# Crystals that contain indium, calculated maximum zone-centre phonon frequency without LO shift and volume per atom

For 16 crystals that contain indium, the maximum zone-centre phonon frequency without LO shift and volume per atom were calculated with GFN1-xTB in tblite. The values are given below. Mean atomic masses are taken from the formulas, not from the calculations.

| crystal | max. phonon at Γ, no LO shift (cm⁻¹) | mean atomic mass (u) | volume per atom (Å³) |
|---|---|---|---|
| In5SbAs4 (Cm) | 229.6 | 100 | 29.31 |
| In4SbAs2P (Pmm2) | 325.7 | 95 | 29.04 |
| In5SbAs2P2 (I-4m2) | 333.6 | 91 | 28.56 |
| In5SbAsP3 (R3m) | 341.2 | 86 | 28.16 |
| In4As3P (I-42m) | 323.8 | 89 | 27.66 |
| In4As3P (Amm2) | 320.9 | 89 | 27.66 |
| Ga2In5SbAs6 (R3m) | 251.9 | 92 | 27.28 |
| In6AsP5 (Pm) | 340.7 | 77 | 26.85 |
| Ga2In5As6P (R3m) | 348.0 | 85 | 26.10 |
| In6As5N (P3m1) | 433.9 | 90 | 25.77 |
| GaIn5As5N (P3m1) | 437.4 | 86 | 25.37 |
| GaIn3P4 (R3m) | 361.7 | 67 | 25.32 |
| Ga3In2As5 (R3m) | 259.4 | 81 | 24.84 |
| In4As2PN (R3m) | 440.8 | 82 | 24.47 |
| Al3GaInAs5 (R3m) | 359.6 | 64 | 22.95 |
| Ga5InSbN5 (P3m1) | 524.8 | 55 | 15.00 |

A larger volume per atom tends to go with a lower maximum zone-centre phonon frequency without LO shift, though not in every case. An exception is In5SbAsP3: its volume per atom is larger than that of Ga3In2As5 (28.16 Å³ against 24.84 Å³), yet its maximum zone-centre phonon frequency without LO shift is higher (341.2 cm⁻¹ against 259.4 cm⁻¹).